I calculated the Fermi velocity and density of states near the Fermi level of 15 crystals that contain silver with SCAN. The program used was VASP 6.6.1. The results are collected in the table. The crystal structures had been relaxed with r2SCAN before these calculations.

\begin{tabular}{lrr}
\hline
crystal & mean Fermi velocity (×10⁵ m/s) & DOS within 0.2 eV of the Fermi level (states/eV per atom) \\
\hline
InAg3 (Cu3Au type) & 13.035 & 0.29 \\
InCuAg (I4mm) & 12.589 & 0.23 \\
InAg (C2/m) & 12.577 & 0.30 \\
InAg (CsCl type) & 12.448 & 0.38 \\
InAg (R-3m) & 11.973 & 0.35 \\
InAg2Au (P3m1) & 11.381 & 0.22 \\
Ag3Sn (Imm2) & 10.442 & 0.27 \\
Ag3Sb (Pmm2) & 9.661 & 0.28 \\
AgPt (R-3m) & 8.996 & 0.37 \\
AlCuAgPt (Pmmm) & 7.806 & 0.33 \\
Ag3As (Pmm2) & 7.609 & 0.30 \\
NiCu2Ag (I-4m2) & 5.942 & 0.46 \\
Al2CoAg (Heusler) & 5.228 & 0.57 \\
AlAgPtRh (Pmmm) & 3.625 & 0.75 \\
TaAlAgRu (F-43m) & 2.720 & 0.88 \\
\hline
\end{tabular}

The table spans values of the density of states near the Fermi level from 0.22 states/eV per atom to 0.88 states/eV per atom. The top value is found for TaAlAgRu. The bottom value is found for InAg2Au. The columns for Fermi velocity and density of states near the Fermi level show a trend. The density of states near the Fermi level mostly decreases as the Fermi velocity increases. Comparing InAg (CsCl type) and Ag3As shows an exception. The Fermi velocity is higher for InAg (CsCl type) (12.448 ×10⁵ m/s) than for Ag3As (7.609 ×10⁵ m/s). The density of states near the Fermi level, however, is higher for InAg (CsCl type) (0.38 states/eV per atom) than for Ag3As (0.30 states/eV per atom). Another case is InAg3 compared with InAg2Au. Here InAg3 has 13.035 ×10⁵ m/s for the Fermi velocity and InAg2Au has 11.381 ×10⁵ m/s. For the density of states near the Fermi level, the value of InAg3 is 0.29 states/eV per atom and that of InAg2Au is 0.22 states/eV per atom. This means that InAg3 has the higher Fermi velocity but a higher density of states near the Fermi level.

The calculations say nothing about whether a crystal can be made. Some of the crystals in this list are only on paper.